Calculations with PBEsol, carried out in VASP, provided the band gap and density of the 12 crystals of three elements given in the table.

| crystal | band gap (eV) | density (g/cm³) |
|---|---|---|
| ScAl2N3 (Cmc2_1) | 2.86 | 3.40 |
| ZnCd2Te3 (Cmmm) | 0.00 | 6.08 |
| ScAl2As3 (P3m1) | 1.17 | 3.66 |
| CaSiH6 (Fm-3m) | 2.21 | 1.17 |
| GaIn3P4 (P-43m) | 0.76 | 4.65 |
| LuMgH5 (P4/mmm) | 0.00 | 5.93 |
| Ga3AlN4 (Cmc2_1) | 2.42 | 5.45 |
| KYSe2 (P4/mmm) | 0.05 | 4.49 |
| ScAl7N8 (Cm) | 3.94 | 3.30 |
| LaAgS2 (Cc) | 1.72 | 5.16 |
| LaAgSb2 (P4/nmm) | 0.00 | 7.97 |
| Be2BiSb2 (Immm) | 0.00 | 7.47 |

The density is highest for LaAgSb2 (7.97 g/cm³) and lowest for CaSiH6 (1.17 g/cm³). The densities and band gaps in the table are broadly anticorrelated: crystals with a higher density mostly show a smaller band gap. An exception to this trend is Ga3AlN4: its density is higher than that of ScAl2As3 (5.45 g/cm³ vs 3.66 g/cm³), yet its band gap is larger (2.42 eV vs 1.17 eV). The mean density amounts to 3.45 g/cm³ for the 3 crystals that contain scandium and to 5.37 g/cm³ for all other crystals in the table.